**Project table of crystals that contain indium with density, Debye temperature and volume per atom**

For this entry we calculated the density, Debye temperature and volume per atom of 7 crystals that contain indium, using PW91 as implemented in GPAW 26.7.0.

| crystal | structure | density (g/cm³) | elastic Debye temperature (K) | volume per atom (Å³) |
|---|---|---|---|---|
| InSb | zinc blende | 5.46 | 193 | 36.0 |
| InAs | zinc blende | 5.36 | 234 | 29.4 |
| InP | zinc blende | 4.61 | 293 | 26.2 |
| Li3In | Fm-3m | 3.07 | 274 | 18.4 |
| InN | zinc blende | 6.71 | 372 | 15.9 |
| InN | wurtzite | 6.71 | 377 | 15.9 |
| ScInN2 | P4/mmm | 6.38 | 605 | 12.2 |

- The Debye temperature ranges from 193 K for InSb up to 605 K for ScInN2.
- If you sort by Debye temperature, you will see the volume per atom fall as the Debye temperature rises for most of the crystals, though not for every one.
- An exception to watch for is InP. Its Debye temperature of 293 K is above the 274 K of Li3In, and still its volume per atom (26.2 Å³) is larger than that of Li3In (18.4 Å³).
- For InN (zinc blende) 372 K, InP 293 K, InAs 234 K, InSb 193 K, where one element steps down its group, the Debye temperature drops steadily from one member to the next.